Results for films with (110) faces: work function and mean nearest-neighbour distance

Computed values of the work function and mean nearest-neighbour distance are given for 6 films with (110) faces. We used PW91 within SIESTA 5.4.2.

| crystal | crystal structure | film | work function (eV) | mean nearest-neighbour distance (Å) |
|---|---|---|---|---|
| NaBi(110) | – | 12 Å, Na at the surface | 3.198 | 3.366 |
| Na3Li2Bi5(110) | – | 12 Å, Li at the surface | 3.824 | 3.276 |
| SnSb(110) | P4/mmm | 8.7 Å | 3.864 | 2.965 |
| TiW4(110) | C2/m | 8.4 Å | 3.951 | 2.603 |
| Al2Pt(110) | antifluorite | 12.6 Å | 4.317 | 2.553 |
| Cu(110) | fcc | 10.1 Å | 4.194 | 2.516 |

The mean nearest-neighbour distance reaches its maximum of 3.366 Å for NaBi(110). Its minimum, 2.516 Å, belongs to Cu(110). A larger work function usually goes with a smaller mean nearest-neighbour distance in this set. The trend does not hold for Al2Pt(110) and Cu(110). Al2Pt(110) has a work function of 4.317 eV, which is larger than the 4.194 eV of Cu(110). Its mean nearest-neighbour distance of 2.553 Å is still larger than the 2.516 Å of Cu(110).